In this example we computed the minimum direct gap and electronic permittivity of 6 crystals of three elements. Every calculation used PBE and was run in VASP. Before these calculations, the crystal structures had been relaxed with PBEsol.

```
crystal,structure,minimum direct gap (eV),electronic relative permittivity
Sc2InN3,P-3m1,2.11,9.386
Sc2AlN3,P-3m1,1.82,9.284
Cs2PdC2,P-3m1,1.74,5.332
LiAg2Br3,Cmmm,2.73,5.256
NaLi7O4,Cm,4.40,2.889
Sr2CaF6,Immm,7.18,2.265
```

The minimum direct gap was largest for Sr2CaF6 at 7.18 eV and smallest for Cs2PdC2 at 1.74 eV. The minimum direct gap and the electronic permittivity tended to move in opposite directions. Crystals whose minimum direct gap was larger mostly had an electronic permittivity that was lower. The trend did not hold for every pair. Sc2InN3 had the larger minimum direct gap (2.11 eV against 1.74 eV), yet its electronic permittivity (9.386) was higher than that of Cs2PdC2 (5.332).